Calculated density, band gap and volume per atom of crystals of space group C2 that contain tellurium

For 16 crystals of space group C2 that contain tellurium, the density, band gap and volume per atom were obtained from PBEsol calculations carried out with VASP, and the results are collected in the following table. Mean atomic masses are fixed by the chemical formula and therefore require no calculation.

```
crystal,density (g/cm³),band gap (eV),volume per atom (Å³),mean atomic mass (u)
Mg6TeSe3S2,3.07,2.278,25.899,47.87
Zn6TeSe3S2,5.13,1.278,22.126,68.41
Zn6Te2Se3S,5.38,1.108,23.572,76.37
Zn6Te4SeS,5.52,1.032,25.411,84.48
Al3GaAg4Te4Se4,5.43,0.735,26.924,88.03
AlGaAg2Te2Se2,5.59,0.601,26.939,90.70
Cd6TeSe3S2,5.47,0.537,27.917,91.92
LiSbTe2,5.76,0.207,27.679,95.97
In5CuTe8,5.91,0.149,33.277,118.46
CuAgHgSnTe4,6.67,0.000,31.156,125.14
CdCuAgGeTe4,6.08,0.000,29.575,108.36
ZnCdCu4Ge2Te8,6.06,0.000,27.360,99.88
In2Au2Te3O3,8.20,0.000,21.342,105.44
GaIn3Te2Se2,6.18,0.000,27.783,103.42
Tl2Fe2Ni2TeS3,7.59,0.000,18.862,86.16
Hg6TeSe3S2,7.89,0.000,28.633,136.01
```

Along the series Zn6TeSe3S2 1.278 eV, Cd6TeSe3S2 0.537 eV, Hg6TeSe3S2 0.000 eV, which differ only in one element from the same group, the band gap becomes smaller at each step. A higher density is usually accompanied by a smaller band gap in this table.

Not every pair follows the trend. Zn6Te4SeS, whose density is higher than that of Al3GaAg4Te4Se4 (5.52 g/cm³ versus 5.43 g/cm³), has a band gap of 1.032 eV, which is larger than the 0.735 eV found for Al3GaAg4Te4Se4. Those 9 crystals in the table that contain selenium average 0.841 eV in band gap, while the others average 0.051 eV.